# Calculated minimum optical phonon frequency, mean nearest-neighbour distance, elastic constant C11 and bulk modulus of crystals that contain sulfur

This table collects minimum optical phonon frequency, mean nearest-neighbour distance, elastic constant C11 and bulk modulus for 11 crystals that contain sulfur, each calculated with PET-OMat-S in UPET.

| crystal | structure | min. optical phonon at Γ (cm⁻¹) | mean nearest-neighbour distance (Å) | C11 (GPa) | bulk modulus (GPa) |
|---|---|---|---|---|---|
| GaCo3SnS2 | R-3m | 85.80 | 2.283 | 207 | 108 |
| Ti3SeS2 | P-6m2 | 150.17 | 2.501 | 203 | 126 |
| NbInS4 | R-3m | -33.99 | 2.585 | 198 | 78 |
| Mn2NiSeS2 | P3m1 | 74.30 | 2.441 | 108 | 58 |
| Zn6Te2Se3S | P3m1 | 27.78 | 2.486 | 90 | 51 |
| Cu6TeS5 | P3m1 | 23.83 | 2.271 | 85 | 76 |
| ZnCd2SeS2 | P3m1 | 37.91 | 2.514 | 80 | 52 |
| MgCdS2 | P3m1 | 65.06 | 2.496 | 79 | 54 |
| Zn2CdTeS2 | P3m1 | 22.72 | 2.471 | 75 | 50 |
| Sn8Te4SeS3 | R-3m | -53.14 | 3.023 | 75 | 46 |
| Cd5Te2S3 | I-4m2 | 29.71 | 2.670 | 71 | 44 |

On the whole, bulk modulus follows elastic constant C11: where the elastic constant C11 is higher, the bulk modulus tends to be higher. Compare Zn6Te2Se3S with MgCdS2. Zn6Te2Se3S has the higher elastic constant C11, 90 GPa against 79 GPa, and still its bulk modulus of 51 GPa is lower than the 54 GPa of MgCdS2. The highest elastic constant C11 in the table belongs to GaCo3SnS2, at 207 GPa, and the lowest to Cd5Te2S3, at 71 GPa.

In the table, phonon frequencies below zero are imaginary frequencies written as negative numbers. Where they appear, the structure is not stable as given.